We computed the band gaps of 7 crystals that contain gallium at the PBE+D3(BJ)+SOC level in GPAW, and the table gathers the values. Before the calculations reported here, each structure was relaxed with PBE. We include the mean atomic mass for reference. It is obtained from the formula, not computed.

| crystal | band gap (eV) | mean atomic mass (u) |
|---|---|---|
| GaAuSe2 (P3m1) | 0.0 | 106 |
| GaSb (I-4m2) | 0.0 | 96 |
| AlGa2SbAs2 (I-4m2) | 0.0 | 73 |
| Ga2AsP (P-4m2) | 0.8 | 61 |
| GaP (wurtzite) | 1.3 | 50 |
| Ga2CS (R3m) | 0.9 | 46 |
| GaAlP2 (R3m) | 1.6 | 40 |

Of the crystals listed, 3 contain phosphorus. Their band gap averages 1.2 eV, against 0.2 eV for the remaining ones. Crystals with a higher mean atomic mass tend to have a smaller band gap, though not necessarily without exceptions. The trend does not hold for GaP and Ga2CS. Although the mean atomic mass of GaP is higher (50 u versus 46 u), its band gap (1.3 eV) is larger than that of Ga2CS (0.9 eV).